**Mean nearest-neighbour distance, formation energy and density of crystals of space group P3m1 that contain nitrogen: Calculated Values**

This table covers 8 crystals of space group P3m1 that contain nitrogen. Their mean nearest-neighbour distance, formation energy and density come from PET-OMAD-S calculations run in UPET. Of the quantities shown, the mean atomic mass is the one set by the formula alone.

```
crystal      mean nearest-neighbour distance (Å)  formation energy (eV/atom)  density (g/cm³)  mean atomic mass (u)
AlGa4SbN6                                 1.9546                      -0.483             5.83                 42.64
Al3In3As2N4                               2.1139                      -0.271             5.23                 52.61
Al3Ga2InN6                                1.9275                      -0.896             5.01                 34.94
HfWCN                                     2.2050                      -0.733            14.59                 97.09
ZrTa3Nb4N8                                2.1882                      -1.392            10.96                 69.86
AlBN2                                     1.6420                      -1.058             3.32                 16.45
Hf2NbCN2                                  2.2135                      -1.497            11.94                 81.65
Al5GaN6                                   1.8997                      -1.344             3.76                 24.06
```

- Hf2NbCN2 has the largest mean nearest-neighbour distance, 2.2135 Å, while AlBN2 has the smallest, 1.6420 Å.
- Where the mean atomic mass is higher, the mean nearest-neighbour distance is usually larger too.
- Compare HfWCN with Hf2NbCN2: the mean atomic mass is 97.09 u against 81.65 u, while the mean nearest-neighbour distance is 2.2050 Å against 2.2135 Å, so HfWCN has the smaller mean nearest-neighbour distance despite the higher mean atomic mass.

Some of these crystals exist only on paper, and calculations of this kind do not show which can be made.